### Calculated transverse speed of sound and density for crystals that contain cadmium

The table below gives the transverse speed of sound and density of 8 crystals that contain cadmium, calculated with PBEsol+D3(BJ) in SIESTA.

```
crystal,transverse speed of sound (km/s),density (g/cm³)
HgCdSe2 (P-4m2),1.281,7.14
Cd2HgSe3 (P3m1),1.335,6.72
Cd2HgTe3 (P3m1),1.356,6.85
CdTe (wurtzite),1.394,6.00
MgCdSe2 (P-4m2),1.734,4.54
MgCd3S4 (P-43m),1.865,4.26
Li2CdSnS4 (I-42m),2.036,3.62
NaCdF3 (cubic perovskite),2.110,3.91
```

The highest transverse speed of sound in the table belongs to NaCdF3, at 2.110 km/s, and the lowest to HgCdSe2, at 1.281 km/s. In most cases, going to a crystal with a higher transverse speed of sound brings a lower density. Cd2HgTe3 and Cd2HgSe3 run against this: Cd2HgTe3 has the higher transverse speed of sound (1.356 km/s against 1.335 km/s), yet its density is higher (6.85 g/cm³ against 6.72 g/cm³). If we split the table, the 3 crystals that contain mercury average 1.324 km/s in transverse speed of sound, and the rest average 1.828 km/s.